Films with (11-20) faces: surface energy, density of states near the Fermi level and mean nearest-neighbour distance

The table below lists the surface energy, density of states near the Fermi level and mean nearest-neighbour distance of 13 films with (11-20) faces. All values were calculated with PBEsol using CP2K 2026.2.

| crystal | crystal structure | film | surface energy (J/m²) | DOS within 0.2 eV of the Fermi level (states/eV per atom) | mean nearest-neighbour distance (Å) |
|---|---|---|---|---|---|
| TaN(11-20) | WC type | 10.2 Å | 3.47 | 0.42 | 2.1516 |
| Nb2CN(11-20) | P-3m1 | 10.5 Å | 3.34 | 0.56 | 2.1412 |
| NbN(11-20) | WC type | 8.9 Å | 3.21 | 0.54 | 2.1540 |
| NbVCO(11-20) | R3m | 4.6 Å | 2.71 | 0.60 | 2.0091 |
| CoNiSi4(11-20) | R-3m | 7.5 Å | 1.78 | 0.39 | 2.3069 |
| NiAs(11-20) | NiAs type | 11.0 Å | 1.19 | 0.63 | 2.3726 |
| LaAl2Ge2(11-20) | P-3m1 | 6.5 Å | 0.94 | 0.33 | 2.6618 |
| PtTeSe(11-20) | P3m1 | 5.9 Å | 0.87 | 0.35 | 2.5238 |
| NiCuSb2(11-20) | P-3m1 | 4.0 Å | 0.82 | 0.58 | 2.4963 |
| Si2GeC(11-20) | R3m | 5.1 Å | 0.77 | 0.32 | 2.0057 |
| PdTe(11-20) | NiAs type | 10.4 Å | 0.71 | 0.61 | 2.7262 |
| SiSn(11-20) | NiAs type | 3.8 Å | 0.62 | 0.65 | 2.7795 |
| CdPbTe2(11-20) | R-3m | 6.6 Å | 0.47 | 0.30 | 2.9422 |

The mean nearest-neighbour distance ranges from 2.0057 Å for Si2GeC(11-20) to 2.9422 Å for CdPbTe2(11-20). The surface energy and the mean nearest-neighbour distance tend to move in opposite directions: where the surface energy is higher, the mean nearest-neighbour distance is mostly smaller. We should not read too much into this tendency. For CoNiSi4(11-20) the surface energy is 1.78 J/m² and for Si2GeC(11-20) it is 0.77 J/m², so CoNiSi4(11-20) has the higher surface energy. Its mean nearest-neighbour distance, however, is larger, at 2.3069 Å against 2.0057 Å.